# Calculated mean nearest-neighbour distance and density of crystals that contain phosphorus

Using PBE in VASP 6.6.1, mean nearest-neighbour distance and density were calculated for 14 crystals that contain phosphorus, and the table gives the results.

```json
[
  {"crystal": "B4PN3 (Cm)", "mean nearest-neighbour distance (Å)": 1.6266, "density (g/cm³)": 3.28},
  {"crystal": "BiSbP2O10 (P-1)", "mean nearest-neighbour distance (Å)": 1.6749, "density (g/cm³)": 4.80},
  {"crystal": "B8Sb3As2P3 (P3m1)", "mean nearest-neighbour distance (Å)": 2.0679, "density (g/cm³)": 4.89},
  {"crystal": "NbCo2ReP2 (Pmn2_1)", "mean nearest-neighbour distance (Å)": 2.2672, "density (g/cm³)": 10.30},
  {"crystal": "In3BP4 (Pm)", "mean nearest-neighbour distance (Å)": 2.2834, "density (g/cm³)": 4.49},
  {"crystal": "Al8As3P5 (Pm)", "mean nearest-neighbour distance (Å)": 2.3995, "density (g/cm³)": 2.83},
  {"crystal": "Al2SbP (Ima2)", "mean nearest-neighbour distance (Å)": 2.4746, "density (g/cm³)": 3.40},
  {"crystal": "In2AsP (P2_1/m)", "mean nearest-neighbour distance (Å)": 2.4949, "density (g/cm³)": 4.90},
  {"crystal": "Ga2In5As3P4 (R3m)", "mean nearest-neighbour distance (Å)": 2.5460, "density (g/cm³)": 4.81},
  {"crystal": "Al2AsP (Pmmm)", "mean nearest-neighbour distance (Å)": 2.5470, "density (g/cm³)": 3.80},
  {"crystal": "SnPbP2 (R3m)", "mean nearest-neighbour distance (Å)": 2.5826, "density (g/cm³)": 4.89},
  {"crystal": "CaZn2AsP (P3m1)", "mean nearest-neighbour distance (Å)": 2.5892, "density (g/cm³)": 4.51},
  {"crystal": "Li3PTe4 (I-42m)", "mean nearest-neighbour distance (Å)": 2.6057, "density (g/cm³)": 3.89},
  {"crystal": "Ba6Bi2PN (P-3m1)", "mean nearest-neighbour distance (Å)": 3.0266, "density (g/cm³)": 5.35}
]
```

The mean nearest-neighbour distance is largest for Ba6Bi2PN (3.0266 Å) and smallest for B4PN3 (1.6266 Å). The mean nearest-neighbour distance does not follow the density in any clear way across these crystals. A clear contrast appears between BiSbP2O10 and Ga2In5As3P4: nearly equal in density (4.80 g/cm³, 4.81 g/cm³), they differ in mean nearest-neighbour distance (1.6749 Å, 2.5460 Å).